## Band gaps of crystals of three elements

The table below collects the band gaps for 20 crystals of three elements, computed with mBJ in VASP. Before any of these calculations, the crystal structures had been relaxed with r2SCAN, which is another method. The mean atomic mass column isn't a calculated result, since it simply follows from the formula.

| crystal | structure | mean atomic mass (u) | band gap (eV) |
|---|---|---|---|
| MgCuO2 | P2_1/m | 30.0 | 0.0 |
| Ti3AlN | Pm-3m | 36.9 | 0.0 |
| Si3As3N | P6_3/m | 46.1 | 0.7 |
| GaInS3 | P6_3/mmc | 56.1 | 1.2 |
| CsTlCl3 | Fm-3m | 88.7 | 1.5 |
| Cd4Te3Se | P-43m | 113.9 | 1.6 |
| Si5PbN8 | R-3m | 32.8 | 2.0 |
| Cd6SeS5 | P3m1 | 76.1 | 2.2 |
| LaBiO4 | C2/c | 68.6 | 2.2 |
| Zn5Te4Se | Cm | 91.6 | 2.3 |
| MgZn2Te3 | P3m1 | 89.6 | 2.5 |
| MgZn2Te3 | Imm2 | 89.6 | 2.7 |
| Zn5Se2S3 | Cm | 58.1 | 3.2 |
| TaNO | C2/m | 70.3 | 3.3 |
| AlGa5N6 | P31m | 38.3 | 3.4 |
| BiOF | P4/nmm | 81.3 | 4.8 |
| ZrHfO4 | I4_1/a | 55.6 | 5.4 |
| Rb3TaO8 | I-42m | 47.1 | 5.4 |
| GeC2O6 | C222 | 21.4 | 6.3 |
| AlHO2 | Pmn2_1 | 15.0 | 7.7 |

Sorting these crystals by mean atomic mass tells us nothing clear about their band gap. Here's one grouping: 8 crystals that contain oxygen, with a mean band gap of 4.4 eV, and the others, with a mean of 1.9 eV. A pair worth pointing out is GaInS3 and ZrHfO4, whose mean atomic mass is nearly equal at 56.1 u and 55.6 u while their band gap clearly isn't, at 1.2 eV and 5.4 eV.